Table of density of states near the Fermi level and distance to the site's neighbours for point defects in crystals that contain tungsten

Below are 11 point defects in crystals that contain tungsten. For each, the density of states near the Fermi level and distance to the site's neighbours were calculated with r2SCAN, using the unnamed plane-wave code.

```
crystal  crystal structure                      defect  DOS within 0.4 eV of the Fermi level (states/eV per atom)  mean distance to neighbours (Å)
WN                 WC type                    12.5% La                                                      0.418                           2.4420
WSi2                I4/mmm  Fe-doped, cell of 27 atoms                                                      0.114                           2.5793
HfWO5                   Pm                        5% N                                                      0.120                           2.0711
WGe                  P2_13                     6.25% P                                                      0.558                           2.8250
TaWMo                 I4mm  Ti-doped, cell of 27 atoms                                                      0.437                           2.9558
HfW2           cubic Laves  Mo-doped, cell of 24 atoms                                                      0.417                           2.6754
Nb4WCN4               P3m1   P-doped, cell of 40 atoms                                                      0.186                           2.3437
WMo2                  C2/m                      25% Pb                                                      0.582                           2.8514
WMo                   C2/m  Mn-doped, cell of 24 atoms                                                      0.529                           2.7393
WMoN2                 P3m1                       25% O                                                      0.435                           2.3517
WMo4                  C2/m                    6.25% Ta                                                      0.500                           2.7544
```

Among these crystals, the distance to the site's neighbours of Ti-doped TaWMo is largest, namely 2.9558 Å. That of HfWO5 with 5% N is smallest, namely 2.0711 Å. A trend is visible. Crystals with a larger distance to the site's neighbours mostly show a higher density of states near the Fermi level. Compare Fe-doped WSi2 and P-doped Nb4WCN4. The distance to the site's neighbours of Fe-doped WSi2 is larger, at 2.5793 Å against 2.3437 Å. Yet its density of states near the Fermi level is lower: 0.114 states/eV per atom against 0.186 states/eV per atom.